### The distance to the site's neighbours and substitution energy of point defects in crystals that contain oxygen from calculation

The table below lists the distance to the site's neighbours and substitution energy of 12 point defects in crystals that contain oxygen, all calculated with SevenNet-0+D3(BJ) in SevenNet.

```
crystal,crystal structure,defect,mean distance to neighbours (Å),substitution energy (eV)
Sr3PbO,Pm-3m,"F-doped, cell of 35 atoms",2.69,0.2
Gd2O3,Ia-3,"Cl-doped, cell of 40 atoms",2.68,2.8
SbOF,Pnma,"S-doped, cell of 24 atoms",2.38,3.5
MgZnO2,Cm,"Se-doped, cell of 32 atoms",2.37,4.7
NaLiNb2O6,R3,"N-doped, cell of 40 atoms",2.19,4.9
TiGeO4,Cmmm,"In-doped, cell of 24 atoms",2.13,2.0
HfO2,P4_2/mnm,"N-doped, cell of 24 atoms",2.10,5.3
Ca2SnO4,Pbam,"C-doped, cell of 56 atoms",2.07,8.1
BiSbO4,Cmmm,"F-doped, cell of 24 atoms",2.06,-0.9
Ta2O5,Cmmm,"Nb-doped, cell of 28 atoms",2.02,1.2
NaTi2BiO6,C2/m,"N-doped, cell of 30 atoms",1.95,4.1
Na7Al3O8,P-1,"Ga-doped, cell of 36 atoms",1.87,2.8
```

In this table the distance to the site's neighbours and the substitution energy show no clear relation to each other. Of all the crystals in the table, F-doped Sr3PbO has the largest distance to the site's neighbours, at 2.69 Å, and Ga-doped Na7Al3O8 the smallest distance to the site's neighbours, at 1.87 Å.

C-doped Ca2SnO4 and F-doped BiSbO4 have nearly the same distance to the site's neighbours, 2.07 Å and 2.06 Å, but clearly different values of substitution energy: 8.1 eV and −0.9 eV. It helps to split the table in two. Of the crystals, 3 contain sodium, and their mean distance to the site's neighbours is 2.00 Å, whereas the other crystals have a mean of 2.28 Å.

We treat every defect as neutral, and the defect energies assume that atoms are exchanged with the pure elements.